We use VASP with r2SCAN to calculate the band gap, density of states near the Fermi level, work function and surface energy of 9 films with (11-20) faces. The table shows the results.

| crystal | crystal structure | film | band gap (eV) | DOS within 0.2 eV of the Fermi level (states/eV per atom) | work function (eV) | surface energy (J/m²) |
|---|---|---|---|---|---|---|
| Ag2F(11-20) | CdI2 type | 5.9 Å | 0.0 | 0.1 | 4.615 | 0.80 |
| NbSi3C4(11-20) | R3m | 7.8 Å | 0.0 | 0.2 | 4.319 | 2.31 |
| Al3CuAg(11-20) | P3m1 | 8.4 Å | 0.0 | 0.3 | 4.489 | 0.92 |
| WSiC2(11-20) | R3m | 7.7 Å | 0.0 | 0.4 | 4.586 | 2.06 |
| In3Pd2(11-20) | P-3m1 | 9.1 Å | 0.0 | 0.4 | 4.404 | 0.92 |
| TiV2C2(11-20) | R-3m | 8.8 Å | 0.0 | 0.6 | 3.499 | 3.46 |
| Ti2CoNi2Si4(11-20) | P3m1 | 3.8 Å | 0.0 | 0.7 | 4.315 | 2.07 |
| Al4CuRu(11-20) | R-3m | 4.1 Å | 0.0 | 0.7 | 4.386 | 1.49 |
| NbS(11-20) | WC type | 9.8 Å | 0.0 | 0.7 | 4.120 | 1.33 |

The surface energy and the work function mostly move in opposite directions: a higher surface energy usually comes with a smaller work function. NbSi3C4(11-20) does not follow this trend. Its surface energy is higher than that of NbS(11-20) (2.31 J/m² against 1.33 J/m²), but its work function is larger (4.319 eV against 4.120 eV). The 3 crystals that contain carbon have a mean surface energy of 2.61 J/m², while the others average 1.25 J/m².